Calculated lattice parameter a and formation energy for crystals of space group R3m

The table below gives the lattice parameter a and formation energy of 12 crystals of space group R3m, calculated with PBEsol+D3(BJ) in VASP 6.6.1. Mean atomic masses are derived from the formulas and are not outputs of the calculations.

```
crystal	a (Å)	formation energy (eV/atom)	mean atomic mass (u)
NaHS	4.333	-0.7938	18.69
Al2TeSe	3.856	-0.3793	65.13
ZnCdAsCl	4.327	-0.1971	72.04
ZnCdAsBr	4.350	-0.2118	83.15
In2AsP	4.189	-0.1311	83.88
In2TeSe	4.112	-0.3021	109.05
LiAlSe2	3.923	-0.8995	47.97
In2SeS	3.889	-0.5025	85.17
BiSbTe2Se	4.192	-0.2114	132.98
Zn2In2S5	3.816	-0.6969	57.86
AlAgSe2	4.062	-0.3351	73.20
AlCuSe2	3.923	-0.4464	62.12
```

On the whole, the mean atomic mass and the formation energy rise together: a higher mean atomic mass mostly goes with a higher formation energy. One exception is In2SeS. Its mean atomic mass of 85.17 u is higher than the 72.04 u of ZnCdAsCl, but its formation energy, -0.5025 eV/atom, is lower than that of ZnCdAsCl, -0.1971 eV/atom. At -0.1311 eV/atom, the formation energy of In2AsP is the highest in the set. At the other end is LiAlSe2, with -0.8995 eV/atom.